Below are 11 films with (10-10) faces with their mean nearest-neighbour distance and surface energy, each calculated with PET-OMat-S using UPET 0.3.1.

| crystal | crystal structure | film | mean nearest-neighbour distance (Å) | surface energy (J/m²) |
|---|---|---|---|---|
| NiSe(10-10) | NiAs type | 6.3 Å | 2.4402 | 0.4 |
| Co2Rh(10-10) | CdI2 type | 11.3 Å | 2.4430 | 2.3 |
| Al3Pt2(10-10) | P-3m1 | 11.0 Å | 2.4995 | 1.8 |
| TiAl3Ni2(10-10) | P-3m1 | 4.8 Å | 2.4327 | 1.4 |
| NbCu(10-10) | NiAs type | 6.9 Å | 2.3922 | 1.0 |
| CoPd(10-10) | R-3m | 6.1 Å | 2.4822 | 1.6 |
| Zn5Au(10-10) | P-62m | 12.4 Å | 2.6626 | 0.8 |
| LuF3(10-10) | P-3m1 | 13.2 Å | 2.1599 | 0.3 |
| AlAs(10-10) | wurtzite | 10.4 Å | 2.4421 | 0.6 |
| BN(10-10) | wurtzite | 11.1 Å | 1.5135 | 2.1 |
| CaCdPb(10-10) | P-62m | 20.0 Å | 3.1272 | 0.6 |

The surface energy is highest for Co2Rh(10-10) (2.3 J/m²) and lowest for LuF3(10-10) (0.3 J/m²). The surface energy does not follow the mean nearest-neighbour distance in any clear way here.